The numbers below are calculated, not measured. They give effective electron mass and minimum direct gap for 19 crystals that contain oxygen, from PBE+D3(BJ) runs in CP2K. The structures were relaxed with PBEsol before these calculations.

\begin{tabular}{lrrr}
\hline
crystal & structure & electron mass (mₑ) & minimum direct gap (eV) \\
\hline
GaBSeO2 & Ima2 & 0.36 & 1.658 \\
Li5PO & F-43m & 0.13 & 0.631 \\
In2SiGeO7 & Cm & 0.30 & 2.480 \\
Cu2HIO & Pnma & 0.22 & 0.537 \\
ZnCO3 & R-3c & 0.69 & 4.627 \\
AlGaO3 & Cm & 0.32 & 3.292 \\
MgAl2O4 & spinel & 0.38 & 5.263 \\
BaO2 & I4/mmm & 0.55 & 2.193 \\
SiO2 & P6\_222 & 0.53 & 5.835 \\
GeO2 & P6\_3/mmc & 0.33 & 2.849 \\
Li5SbO & F-43m & 0.12 & 0.752 \\
ZnAlGaO4 & Imma & 0.29 & 3.285 \\
NaZnSiHO4 & P2\_12\_12\_1 & 0.44 & 3.604 \\
NaInO2 & R-3m & 0.28 & 2.168 \\
Li5AsO & F-43m & 0.08 & 0.425 \\
Al2GaInO6 & Cm & 0.31 & 3.010 \\
K2Si2O5 & I4\_1/a & 0.52 & 4.538 \\
ZnAl4CdO8 & Cm & 0.35 & 2.058 \\
KLaC2O6 & Pmn2\_1 & 1.22 & 4.053 \\
\hline
\end{tabular}

There is a rough trend. A larger minimum direct gap mostly comes with a larger effective electron mass. Compare ZnAlGaO4 with GaBSeO2. ZnAlGaO4 has a larger minimum direct gap (3.285 eV against 1.658 eV). Its effective electron mass, though, is smaller: 0.29 mₑ against 0.36 mₑ. For minimum direct gap, SiO2 is at the top with 5.835 eV. Li5AsO is at the bottom with 0.425 eV. In Li5PO 0.631 eV, Li5AsO 0.425 eV, Li5SbO 0.752 eV, one element is replaced by the next one down its group. The minimum direct gap goes up at some steps and down at others.